**Table of volume per atom, density and maximum atomic spin moment for crystals that contain oxygen**

For 17 crystals that contain oxygen, the table gives the volume per atom, density and maximum atomic spin moment as calculated with PBE in VASP. Unlike the other columns, the mean atomic mass is taken from the formula, not from the calculations.

```
crystal,structure,volume per atom (Å³),density (g/cm³),max. spin moment of an atom (μB),mean atomic mass (u)
MnCdO2,P4/mmm,12.568,6.585,4.489,49.8
VGeO4,Cmmm,9.937,5.224,0.977,31.3
DyBi2BrO4,P4/mmm,18.007,8.350,4.823,90.5
CaMgNi4O8,I-4,10.949,4.627,0.724,30.5
Ca3Ru2O7,I4/mmm,12.561,4.785,1.366,36.2
Sr2FePtO6,P4/mmm,12.410,6.987,3.131,52.2
AlFe2O4,spinel,10.375,4.634,3.836,29.0
Mn3Co2O5,R-3m,10.128,5.946,4.210,36.3
FeO,R-3m,9.719,6.138,3.398,35.9
TiV3O8,Imm2,10.186,4.465,1.064,27.4
CeClO,P4/nmm,19.146,5.538,0.977,63.9
Li6CoO4,P4_2/nmc,9.097,2.731,2.443,15.0
CaCoSO,Pmmm,16.710,3.654,1.734,36.8
LiFe2CuO6,R32,9.168,5.038,2.021,27.8
V2CdP4O14,P-1,12.394,3.587,1.878,26.8
Fe2SeI2O,P4mm,22.575,5.645,2.316,76.7
NaGdO2,I4_1/amd,14.541,6.059,6.768,53.1
```

A higher mean atomic mass is, for the most part, accompanied by a larger volume per atom. Compare FeO and V2CdP4O14: the first has the higher mean atomic mass, 35.9 u against 26.8 u, but its volume per atom is smaller, 9.719 Å³ against 12.394 Å³.